For 6 crystals that contain silicon, formation energy, density and volume per atom were calculated with HSE06 using the unnamed code and are tabulated below. The mean atomic mass is not calculated but follows from the formula.

| crystal | structure | mean atomic mass (u) | formation energy (eV/atom) | density (g/cm³) | volume per atom (Å³) |
|---|---|---|---|---|---|
| TaSiC2 | P-4m2 | 58 | 0.20 | 7.9 | 12.283 |
| HfSiC2 | P-4m2 | 58 | −0.01 | 7.3 | 13.067 |
| SnSiO4 | F-43m | 35 | −2.07 | 2.6 | 22.105 |
| Li6Si2SnF18 | P3 | 21 | −3.13 | 3.3 | 10.556 |
| ZrSiC2 | P-4m2 | 36 | 0.02 | 4.5 | 13.208 |
| TiSiC2 | P-4m2 | 25 | −0.13 | 3.6 | 11.651 |

The formation energy is highest for TaSiC2 (0.20 eV/atom) and lowest for Li6Si2SnF18 (−3.13 eV/atom). In most cases a crystal with a higher formation energy also has a higher density. SnSiO4 is an exception: its formation energy is higher than that of Li6Si2SnF18 (−2.07 eV/atom against −3.13 eV/atom), yet its density is lower (2.6 g/cm³ against 3.3 g/cm³). The series TiSiC2 −0.13 eV/atom, ZrSiC2 0.02 eV/atom, HfSiC2 −0.01 eV/atom changes one element down a group without a steady change in the formation energy.